Effective electron mass, formation energy, density and band gap of crystals of four elements

Each row is one of 11 crystals of four elements. The columns give the effective electron mass, formation energy, density and band gap. These are calculated values (r2SCAN, VASP 6.6.1).

```
crystal            electron mass (mₑ)  formation energy (eV/atom)  density (g/cm³)  band gap (eV)
BaHf2PbO6 (I4mm)                  0.4                      −3.301             9.26            4.0
Sr2HfPbO6 (I4/m)                  0.4                      −2.836             7.71            2.9
AlInCdO4 (Imma)                   0.3                      −2.194             6.21            2.0
TaNbAg2O6 (R32)                   0.5                      −2.187             8.01            1.8
AlGaCu2O4 (C2/m)                  0.6                      −1.928             5.72            1.8
Y2ScInN4 (P4mm)                   0.3                      −1.507             6.07            0.9
Y2CdP2Br2 (R3m)                   0.3                      −1.383             4.13            0.8
BaSrHgP2 (Cmc2_1)                 0.2                      −1.016             5.66            0.7
Sc2PbB2Se7 (R32)                  2.3                      −0.756             3.53            2.2
Al2GaIn3N6 (Cm)                   0.2                      −0.677             5.88            1.3
Al2GaIn3As6 (Pm)                  0.1                      −0.456             4.97            0.7
```

Sc2PbB2Se7 has the lowest density of all entries. BaHf2PbO6 has the highest density. Compare the formation energy and density columns. Mostly, where the formation energy is higher, the density is lower. Not all crystals follow it. Al2GaIn3N6 has a higher formation energy than Y2CdP2Br2, −0.677 eV/atom versus −1.383 eV/atom. Its density, however, is higher: 5.88 g/cm³ versus 4.13 g/cm³. Whether all of these crystals can be made is not clear from these calculations. Some of them exist only on paper.